Table of films that contain germanium with ionisation energy and band gap

We tabulate the ionisation energy and band gap for 12 films that contain germanium. Every entry was calculated. The method is PBE0@PBE, and the program is GPAW 26.7.0. The crystal structures were relaxed beforehand with PBEsol.

| crystal | crystal structure | film | ionisation energy (eV) | band gap (eV) |
|---|---|---|---|---|
| GeSnO4(100) | P-42_1m | 6.9 Å | 9.73 | 4.12 |
| GeTe(11-20) | R3m | 10.4 Å | 5.21 | 1.36 |
| SiGe(110) | zinc blende | 11.7 Å, H-capped | 5.12 | 2.20 |
| Si2Ge3Sn(010) | Imm2 | 12.1 Å, H-capped | 4.84 | 1.87 |
| Ge2SnPb3Te6(110) | – | 10 Å, Ge at the surface | 5.03 | 1.34 |
| GeO2(0001) | P3_121 | 9.5 Å | 10.01 | 6.21 |
| Si3Ge2(100) | C2/m | 9.8 Å, H-capped | 5.02 | 2.25 |
| ZrGeO4(001) | I4_1/a | 10.5 Å | 9.21 | 6.66 |
| In2Ge2O7(110) | C2/m | 5.2 Å | 9.23 | 4.11 |
| Si2Ge(100) | C2/m | 11.7 Å, H-capped | 5.27 | 2.24 |
| ZnGeN2(100) | Pna2_1 | 13.6 Å | 6.83 | 3.14 |
| Si3Ge(001) | P2/m | 13.4 Å, H-capped | 5.10 | 1.97 |

Crystals with a higher ionisation energy mostly have a larger band gap as well. This is a tendency, not a strict rule. Compare GeTe(11-20) with Si3Ge2(100). The ionisation energy is higher for GeTe(11-20), at 5.21 eV against 5.02 eV. The band gap of GeTe(11-20), 1.36 eV, is nevertheless smaller than that of Si3Ge2(100), 2.25 eV. Another exception follows from GeSnO4(100) and ZrGeO4(001). For GeSnO4(100), the ionisation energy is 9.73 eV. For ZrGeO4(001), it is 9.21 eV. So GeSnO4(100) has the higher ionisation energy. The band gap of GeSnO4(100), however, is smaller: 4.12 eV against 6.66 eV. Of all crystals here, GeO2(0001) has the highest ionisation energy. Its value is 10.01 eV. The lowest ionisation energy is that of Si2Ge3Sn(010), at 4.84 eV. ZrGeO4(001) has an ionisation energy of 9.21 eV, and In2Ge2O7(110) one of 9.23 eV. These are nearly equal. The band gap is 6.66 eV for ZrGeO4(001) but 4.11 eV for In2Ge2O7(110).